Crystals that contain lead: minimum direct gaps

Calculated with GLLB-SC in GPAW, the minimum direct gaps of 9 crystals that contain lead are collected in the table below. The crystal structures had been relaxed with PBEsol before these calculations. The mean atomic mass is not a calculated result but follows from the formula.

| crystal | minimum direct gap (eV) | mean atomic mass (u) |
|---|---|---|
| MgPb2TeSe2 (Imm2) | 1.580 | 121 |
| ZrTiPb2O6 (R3m) | 4.474 | 65 |
| CaHf2PbO6 (P4/mmm) | 5.893 | 70 |
| Cd4Pb2SeS5 (P3m1) | 2.274 | 92 |
| HgPbO2 (R-3m) | 2.934 | 110 |
| CaTi2PbO6 (P4mm) | 4.428 | 44 |
| BaTi2PbO6 (Pm) | 3.449 | 54 |
| SrPbNF (R3m) | 3.157 | 82 |
| Pb4TeSe2S (Cm) | 1.009 | 143 |

Crystals with a higher mean atomic mass mostly have a smaller minimum direct gap. Compare CaHf2PbO6 and CaTi2PbO6. Although the mean atomic mass of CaHf2PbO6 is higher (70 u against 44 u), its minimum direct gap (5.893 eV) is larger than the 4.428 eV of CaTi2PbO6.

Averaged over the 3 crystals that contain selenium, the minimum direct gap comes to 1.621 eV. For the others the mean is 4.056 eV. The minimum direct gap ranges from 1.009 eV for Pb4TeSe2S to 5.893 eV for CaHf2PbO6.